Below are the ionisation energy, electron affinity and minimum direct gap of 10 films that contain tellurium. The values come from r2SCAN calculations done in VASP, not from measurement. The crystal structures were relaxed beforehand with PBEsol, a different method from the one used for these values.

\begin{tabular}{lrrrrr}
\hline
crystal & crystal structure & film & ionisation energy (eV) & electron affinity (eV) & minimum direct gap (eV) \\
\hline
IrSbTe(100) & Pca2\_1 & 12.8 Å & 4.931 & 4.6 & 0.499 \\
CdHg2Te3(010) & Imm2 & 20.8 Å & 5.211 & 4.6 & 0.645 \\
Te8Se(100) & C2 & 14.8 Å & 4.823 & 4.2 & 0.657 \\
Cu2GeTe3(100) & Imm2 & 4.3 Å & 4.668 & 4.1 & 0.571 \\
Sb4Te3Se3(010) & C2/m & 8.3 Å & 5.046 & 4.0 & 1.084 \\
GeTe(11-20) & R3m & 8.3 Å & 4.689 & 4.0 & 0.808 \\
Ge4SnTe2S3(11-20) & R3m & 4.0 Å & 5.106 & 3.8 & 1.267 \\
Sb2TeSeS(010) & P2\_1/m & 8.1 Å & 5.159 & 3.7 & 1.548 \\
MgHgTeSe(11-20) & R3m & 4.4 Å & 5.778 & 3.6 & 2.189 \\
Y2TeO2(100) & I4/mmm & 7.8 Å & 2.959 & 1.8 & 1.123 \\
\hline
\end{tabular}

In most cases, the crystal with the larger electron affinity has the smaller minimum direct gap. An example that does not fit is Sb2TeSeS(010), whose electron affinity (3.7 eV) is larger than that of Y2TeO2(100) (1.8 eV), although its minimum direct gap (1.548 eV) is larger than that of Y2TeO2(100) (1.123 eV).